For 12 crystals that contain strontium, the table shows the minimum optical phonon frequency, band gap and volume per atom. These were obtained from WC calculations in SIESTA.

| crystal | min. optical phonon at Γ (cm⁻¹) | band gap (eV) | volume per atom (Å³) |
|---|---|---|---|
| SrC2 (P-1) | 197.5 | 1.40 | 18.6 |
| Sr2SiO4 (I4/mmm) | 151.0 | 4.23 | 12.0 |
| SrGaCuP2 (I-4m2) | 72.8 | 0.00 | 18.8 |
| SrCuSeF (P4/nmm) | 59.0 | 1.41 | 17.9 |
| SrIn3 (Cu3Au type) | 58.2 | 0.00 | 27.5 |
| SrSi2 (P4_332) | 58.1 | 0.00 | 23.1 |
| SrTiO3 (cubic perovskite) | 34.2 | 1.80 | 11.9 |
| SrHfO3 (cubic perovskite) | 18.3 | 3.64 | 13.8 |
| SrZrO3 (cubic perovskite) | −57.7 | 3.21 | 14.1 |
| Sr2HfSnO6 (I4/m) | −70.8 | 3.91 | 13.5 |
| SrCd2S3 (Cmmm) | −80.5 | 0.00 | 25.3 |
| Sr2NbPbO6 (P4/mmm) | −201.4 | 0.00 | 14.9 |

Most crystals with a larger volume per atom have a smaller band gap. The rule is not strict. The tendency fails for SrC2 and Sr2NbPbO6. Of the two, SrC2 has the larger volume per atom, with 18.6 Å³ against 14.9 Å³. But the band gap of SrC2 is larger: 1.40 eV against 0.00 eV. Consider SrTiO3 1.80 eV, SrZrO3 3.21 eV, SrHfO3 3.64 eV. Only one element changes, going down its group. The band gap grows each time. As is usual for WC, the calculated band gaps are likely smaller than measured ones. Imaginary phonon frequencies are written here with a negative sign. Their presence means that this form of the structure is not stable.